**Change in volume per atom, substitution energy and distance to the site's neighbours of tin-doped crystals that contain arsenic**

We calculated the change in volume per atom, substitution energy and distance to the site's neighbours of 14 tin-doped crystals that contain arsenic with PET-MAD-S 1.6 in UPET 0.3.1, and the results are listed below.

<table>
<tr><th>crystal</th><th>crystal structure</th><th>defect</th><th>change in volume (%)</th><th>substitution energy (eV)</th><th>mean distance to neighbours (Å)</th></tr>
<tr><td>Y2AsBr3</td><td>P4/mmm</td><td>Sn-doped, cell of 24 atoms</td><td>2.749</td><td>1.8</td><td>3.11</td></tr>
<tr><td>In2Pt8As</td><td>P4/mmm</td><td>Sn-doped, cell of 44 atoms</td><td>0.029</td><td>0.3</td><td>2.84</td></tr>
<tr><td>GaInSbAs</td><td>R3m</td><td>Sn-doped, cell of 28 atoms</td><td>0.656</td><td>0.4</td><td>2.73</td></tr>
<tr><td>GaIn2Sb2As</td><td>Pmn2_1</td><td>Sn-doped, cell of 24 atoms</td><td>1.889</td><td>1.2</td><td>2.72</td></tr>
<tr><td>In7Sb3As4</td><td>C2</td><td>Sn-doped, cell of 28 atoms</td><td>0.491</td><td>0.5</td><td>2.70</td></tr>
<tr><td>Al3In2As5</td><td>Imm2</td><td>Sn-doped, cell of 30 atoms</td><td>1.784</td><td>2.1</td><td>2.67</td></tr>
<tr><td>AlIn2SbAs2</td><td>Imm2</td><td>Sn-doped, cell of 30 atoms</td><td>0.378</td><td>0.6</td><td>2.64</td></tr>
<tr><td>AlGaAsN</td><td>R3m</td><td>Sn-doped, cell of 28 atoms</td><td>3.834</td><td>1.5</td><td>2.60</td></tr>
<tr><td>ZnSiBiAs</td><td>R3m</td><td>Sn-doped, cell of 28 atoms</td><td>1.736</td><td>1.7</td><td>2.58</td></tr>
<tr><td>Ga6Sb3As2P</td><td>Cm</td><td>Sn-doped, cell of 24 atoms</td><td>-0.114</td><td>0.9</td><td>2.58</td></tr>
<tr><td>GaAlAs2</td><td>R3m</td><td>Sn-doped, cell of 28 atoms</td><td>1.870</td><td>2.0</td><td>2.57</td></tr>
<tr><td>Cu3AsSe4</td><td>I-42m</td><td>Sn-doped, cell of 32 atoms</td><td>1.157</td><td>-1.1</td><td>2.56</td></tr>
<tr><td>Al2AsP</td><td>R3m</td><td>Sn-doped, cell of 28 atoms</td><td>1.690</td><td>1.3</td><td>2.56</td></tr>
<tr><td>Cu3AsS4</td><td>I-42m</td><td>Sn-doped, cell of 32 atoms</td><td>1.416</td><td>-1.1</td><td>2.41</td></tr>
</table>

The distance to the site's neighbours ranges from 2.41 Å for Sn-doped Cu3AsS4 up to 3.11 Å for Sn-doped Y2AsBr3. For these crystals, the substitution energy and the distance to the site's neighbours appear to vary independently of each other. Each defect is neutral, and its energy assumes that atoms are exchanged with the pure elements.